VASP calculations at the r2SCAN level were carried out for 8 films with (001) faces, and the resulting net spin moment per atom and work function are tabulated below. The calculations were performed on structures previously relaxed at the PBE level.

```
crystal	crystal structure	film	net moment per atom (μB)	work function (eV)
VO2(001)	rutile	5.7 Å	0.3	5.211
FeGe(001)	P2_13	4.7 Å	1.3	4.578
Mn2As(001)	P4/nmm	12.6 Å	2.1	3.746
MnGe(001)	P2_13	4.8 Å	1.7	4.630
Co3Cu2(001)	Immm	6.3 Å	1.1	4.531
EuS(001)	rock salt	8.8 Å	3.5	2.355
Co5Ru(001)	P2/m	6.2 Å	1.7	5.101
Fe(001)	bcc	14.2 Å	2.7	3.726
```

- The largest work function in the table is found for VO2(001) (5.211 eV), the smallest for EuS(001) (2.355 eV).
- The net spin moment per atom is mostly smaller where the work function is larger.
- This tendency is not followed by Co5Ru(001) and Co3Cu2(001). Although Co5Ru(001) has the larger work function (5.101 eV against 4.531 eV), its net spin moment per atom is larger (1.7 μB against 1.1 μB).